Calculated band gap and net spin moment per atom for crystals that contain sodium

Below, the table shows the band gap and net spin moment per atom of 9 crystals that contain sodium, as we calculate them with r2SCAN in the unnamed plane-wave code. Before these calculations, we relax the crystal structures with PBE. The mean atomic mass does not come from the calculations. It follows directly from the chemical formula.

| crystal | structure | mean atomic mass (u) | band gap (eV) | net moment per atom (μB) |
|---|---|---|---|---|
| Ba3NaRu2O9 | P6_3/mmc | 52.07 | 0.000 | 0.33 |
| Na2CrFeF6 | C2/m | 26.78 | 0.000 | 0.77 |
| NaVH3O | P-1 | 15.49 | 0.153 | 0.17 |
| NaFeO2 | R-3m | 27.71 | 0.966 | 1.25 |
| Na2MnFeF6 | C2/m | 27.08 | 1.144 | 0.90 |
| Na2FeO4 | Cmcm | 23.69 | 1.315 | 0.29 |
| Na3LiFe4O8 | P1 | 26.71 | 2.600 | 0.00 |
| Cs2NaMoF6 | Fm-3m | 49.87 | 3.082 | 0.30 |
| NaGdO2 | I4_1/amd | 53.06 | 3.921 | 1.75 |

The net spin moment per atom and the mean atomic mass mostly rise together: a larger net spin moment per atom usually comes with a higher mean atomic mass. Compared with Cs2NaMoF6, Na2CrFeF6 goes against the trend. It has a larger net spin moment per atom, 0.77 μB instead of 0.30 μB, and still its mean atomic mass of 26.78 u is lower than the 49.87 u of Cs2NaMoF6. Of all the crystals here, NaGdO2 shows the largest net spin moment per atom, at 1.75 μB, while Na3LiFe4O8 shows the smallest net spin moment per atom, at 0.00 μB.